This table collects bulk modulus, mean nearest-neighbour distance and Young's modulus for 8 crystals that contain calcium, each calculated with PBE in SIESTA.

| crystal | structure | bulk modulus (GPa) | mean nearest-neighbour distance (Å) | Young's modulus (GPa) |
|---|---|---|---|---|
| SrCa2La | P4/mmm | 21.98 | 3.7834 | 30.5 |
| SrCa3 | Cu3Au type | 22.43 | 3.9340 | 16.8 |
| SrCa4La3 | Im-3m | 24.02 | 3.7400 | 35.5 |
| SrCaAsBr | P4/mmm | 37.08 | 3.0747 | 57.1 |
| CaCdGeSe3 | P-6 | 41.50 | 2.7528 | 26.6 |
| CaLiAlAg | F-43m | 42.17 | 2.9735 | 30.7 |
| CaAuAs | P6_3/mmc | 62.84 | 2.8165 | 77.1 |
| CaRuO3 | cubic perovskite | 169.89 | 2.1244 | 188.0 |

SrCa3 and CaRuO3 mark the two ends of the range in mean nearest-neighbour distance, with 3.9340 Å and 2.1244 Å. On the whole, bulk modulus runs against mean nearest-neighbour distance: where the mean nearest-neighbour distance is larger, the bulk modulus tends to be lower. Compare SrCa3 with SrCa2La. SrCa3 has the larger mean nearest-neighbour distance, 3.9340 Å against 3.7834 Å, and still its bulk modulus of 22.43 GPa is higher than the 21.98 GPa of SrCa2La.